### Data on band gaps for crystals of three elements

The table lists the band gaps of 6 crystals of three elements, calculated with M11 in VASP 6.6.1. Prior relaxation of the structures used PBEsol. The column of mean atomic mass is derived from the formula alone.

```
crystal  structure  mean atomic mass (u)  band gap (eV)
LiTaSe3        R3c                 84.96          5.026
LaCO          C2/m                 55.64          9.360
LiTaO3         R3c                 47.18         10.997
SnSiO3         R3m                 38.96          8.310
CdSiO3        R-3c                 37.70         10.631
ZnSiO3         R3c                 28.29         12.410
```

- In most cases, the mean atomic mass is lower where the band gap is larger.
- LaCO departs from this trend: its band gap of 9.360 eV exceeds the 8.310 eV of SnSiO3, yet its mean atomic mass of 55.64 u is higher than the 38.96 u of SnSiO3.
- ZnSiO3 has the largest band gap in the table at 12.410 eV, while LiTaSe3 has the smallest at 5.026 eV.